# Calculated net spin moments per atom of crystals that contain oxygen

The calculations used MS2 as implemented in VASP. They were carried out for 9 crystals that contain oxygen. The table gives the resulting net spin moments per atom. Each crystal structure was first relaxed with r2SCAN. The present values were calculated afterwards. Unlike the other columns, the mean atomic mass is fixed by the formula.

```
crystal	structure	net moment per atom (μB)	mean atomic mass (u)
RuSi3O8	Immm	0.17	26
VO2	rutile	0.33	28
V3MoO8	C2/m	0.42	31
ScNb2VO8	C222	0.16	34
RuGe3O8	Immm	0.17	37
MnCuO2	P-1	0.00	38
CrW2O9	P4/mmm	0.00	47
Sr4WMoO8	Cmmm	0.14	54
Ba2TaFeO6	P4/mmm	0.45	61
```

The mean atomic masses and the net spin moments per atom of these crystals appear unrelated. Taken together, the 3 crystals that contain vanadium average 0.30 μB in net spin moment per atom. The remaining crystals average 0.15 μB.